The calculations covered 12 films with (100) faces. They were done in VASP with r2SCAN. The table records the density of states near the Fermi level and surface energy for each.

```json
[
  {"crystal": "Cu3SbTe4(100)", "crystal structure": "I-42m", "film": "15.1 Å", "DOS within 0.2 eV of the Fermi level (states/eV per atom)": 0.493, "surface energy (J/m²)": 0.486},
  {"crystal": "Hf2In5(100)", "crystal structure": "P4/mbm", "film": "15.3 Å", "DOS within 0.2 eV of the Fermi level (states/eV per atom)": 0.674, "surface energy (J/m²)": 1.270},
  {"crystal": "Ag2Mo3(100)", "crystal structure": "C2/m", "film": "13.6 Å", "DOS within 0.2 eV of the Fermi level (states/eV per atom)": 0.644, "surface energy (J/m²)": 2.590},
  {"crystal": "Cu5Pt(100)", "crystal structure": "C2/m", "film": "10.5 Å", "DOS within 0.2 eV of the Fermi level (states/eV per atom)": 0.357, "surface energy (J/m²)": 1.740},
  {"crystal": "TaNbSe8(100)", "crystal structure": "P422", "film": "11.8 Å", "DOS within 0.2 eV of the Fermi level (states/eV per atom)": 0.399, "surface energy (J/m²)": 0.109},
  {"crystal": "Ag3Sn(100)", "crystal structure": "Pmmn", "film": "4.8 Å", "DOS within 0.2 eV of the Fermi level (states/eV per atom)": 0.477, "surface energy (J/m²)": 0.700},
  {"crystal": "Rh2Ru5(100)", "crystal structure": "C2/m", "film": "4.4 Å", "DOS within 0.2 eV of the Fermi level (states/eV per atom)": 1.480, "surface energy (J/m²)": 2.793},
  {"crystal": "Zr2Sb(100)", "crystal structure": "I4/mmm", "film": "4.1 Å", "DOS within 0.2 eV of the Fermi level (states/eV per atom)": 1.276, "surface energy (J/m²)": 1.559},
  {"crystal": "NbAl5Ni2(100)", "crystal structure": "I4/mmm", "film": "3.9 Å", "DOS within 0.2 eV of the Fermi level (states/eV per atom)": 0.514, "surface energy (J/m²)": 1.954},
  {"crystal": "Nb8Au(100)", "crystal structure": "I4/mmm", "film": "9.7 Å", "DOS within 0.2 eV of the Fermi level (states/eV per atom)": 1.202, "surface energy (J/m²)": 2.912},
  {"crystal": "TiW(100)", "crystal structure": "Cmmm", "film": "7.9 Å", "DOS within 0.2 eV of the Fermi level (states/eV per atom)": 1.200, "surface energy (J/m²)": 2.752},
  {"crystal": "ThAu2Si2(100)", "crystal structure": "I4/mmm", "film": "6.5 Å", "DOS within 0.2 eV of the Fermi level (states/eV per atom)": 0.499, "surface energy (J/m²)": 1.235}
]
```

A higher surface energy generally went with a higher density of states near the Fermi level. This was a tendency, not a strict rule. An exception appeared with Ag2Mo3(100). Its surface energy of 2.590 J/m² exceeded the 1.559 J/m² of Zr2Sb(100). Its density of states near the Fermi level of 0.644 states/eV per atom was nonetheless lower than that of Zr2Sb(100), which was 1.276 states/eV per atom. The same happened with Cu5Pt(100) and Cu3SbTe4(100). Cu5Pt(100) had a higher surface energy (1.740 J/m² for Cu5Pt(100), 0.486 J/m² for Cu3SbTe4(100)). But its density of states near the Fermi level was lower, at 0.357 states/eV per atom compared with 0.493 states/eV per atom. The density of states near the Fermi level was highest for Rh2Ru5(100) (1.480 states/eV per atom) and lowest for Cu5Pt(100) (0.357 states/eV per atom).